Calculated density of states near the Fermi level and defect formation energy of point defects in crystals that contain tin

Using the unnamed code with r2SCAN+D3(BJ)-ATM, I obtained density of states near the Fermi level and defect formation energy for 7 point defects in crystals that contain tin. These are listed in the table.

| crystal | crystal structure | defect | DOS within 0.4 eV of the Fermi level (states/eV per atom) | defect formation energy (eV) |
|---|---|---|---|---|
| Pd5GeSn | P4/mmm | Pd vacancy (11-fold site), cell of 27 atoms | 0.23 | 1.52 |
| InAg6Sn | Pmm2 | Ag vacancy (site 4 of 4), cell of 31 atoms | 0.29 | 0.70 |
| Sn | diamond | Sn vacancy, cell of 31 atoms | 0.29 | 2.32 |
| CuSn | NiAs type | Cu vacancy, cell of 31 atoms | 0.29 | 0.55 |
| NbSnS4 | P2/m | Sn interstitial, cell of 25 atoms | 0.31 | 0.02 |
| Cu2AuPd6Sn3 | Pmmm | Cu-on-Sn antisite (next to 2 Au, 2 Cu and 8 Pd), cell of 24 atoms | 0.33 | 0.59 |
| CuPd2Sn | P4/mmm | Cu vacancy, cell of 31 atoms | 0.36 | 0.38 |

On the whole, a higher density of states near the Fermi level goes with a lower defect formation energy in this table. This does not hold for the Sn vacancy in Sn and the Pd vacancy in Pd5GeSn. Although the Sn vacancy in Sn has the higher density of states near the Fermi level (0.29 states/eV per atom against 0.23 states/eV per atom), its defect formation energy of 2.32 eV is higher than that of the Pd vacancy in Pd5GeSn, 1.52 eV. Of all the crystals, the Sn vacancy in Sn has the highest defect formation energy, at 2.32 eV, and the Sn interstitial in NbSnS4 has the lowest, at 0.02 eV. The defects are neutral, and their energies are for atoms exchanged with the pure elements.